## A table of lattice parameter c and lattice parameter b for crystals of space group Ibam that contain oxygen

Using MACE-MPA-0 in MACE, we obtained the lattice parameter c and lattice parameter b of 7 crystals of space group Ibam that contain oxygen. The table shows them.

```
crystal,c (Å),b (Å)
Na2ZnO2,5.46,9.0320
ZnGeO3,5.76,10.3066
ZnSiO3,5.52,11.0334
Na3LiO2,5.86,11.0512
ZnSnO3,5.98,11.6893
Sr2I2O,6.62,13.0846
Ba2I2O,6.94,14.1432
```

The lattice parameter c ranges from 5.46 Å for Na2ZnO2 to 6.94 Å for Ba2I2O. A trend links the two properties. When the lattice parameter c is larger, the lattice parameter b is usually larger as well.

Compare ZnGeO3 with ZnSiO3. The lattice parameter c of ZnGeO3 is larger, at 5.76 Å against 5.52 Å. But its lattice parameter b is smaller, at 10.3066 Å against 11.0334 Å. Along ZnSiO3 5.52 Å, ZnGeO3 5.76 Å, ZnSnO3 5.98 Å, the lattice parameter c goes up at each step. The series differs in one element, which moves down its group.